Below, the maximum zone-centre phonon frequency without LO shift and density of 10 crystals of three elements are shown. These values were obtained from PET-OMAD-S+D3(BJ) calculations in UPET 0.3.1. The mean atomic mass is not a result of the calculations. It follows from the formula.

\begin{tabular}{lrrrr}
\hline
crystal & structure & mean atomic mass (u) & max. phonon at Γ, no LO shift (cm⁻¹) & density (g/cm³) \\
\hline
Sc5Al2N7 & R-3m & 26.9 & 715 & 4.4 \\
CdZnS2 & P3m1 & 60.5 & 337 & 4.7 \\
SnBr2F2 & Cmmm & 63.3 & 426 & 3.9 \\
CrMoO6 & Pm & 30.5 & 1043 & 3.6 \\
GeSn5N8 & Pm & 55.6 & 822 & 6.1 \\
As2Te2Se & R3m & 96.8 & 204 & 6.7 \\
CsAsF6 & R-3m & 40.2 & 675 & 3.9 \\
ZrSiTe & P4/nmm & 82.3 & 334 & 7.0 \\
Zn4PbSe5 & R3m & 86.4 & 240 & 6.0 \\
GaAlN2 & R3m & 31.2 & 716 & 4.8 \\
\hline
\end{tabular}

Of all entries, the maximum zone-centre phonon frequency without LO shift of CrMoO6 is highest (1043 cm⁻¹). That of As2Te2Se is lowest (204 cm⁻¹). On the whole, the maximum zone-centre phonon frequency without LO shift is lower in crystals whose mean atomic mass is higher. The trend is not without exceptions. GeSn5N8 is an exception. Its mean atomic mass is higher than that of Sc5Al2N7 (55.6 u against 26.9 u). Yet its maximum zone-centre phonon frequency without LO shift, 822 cm⁻¹, is higher than that of Sc5Al2N7, 715 cm⁻¹. The crystals that contain nitrogen number 3. A mean maximum zone-centre phonon frequency without LO shift of 751 cm⁻¹ is found for them, against 466 cm⁻¹ for the rest.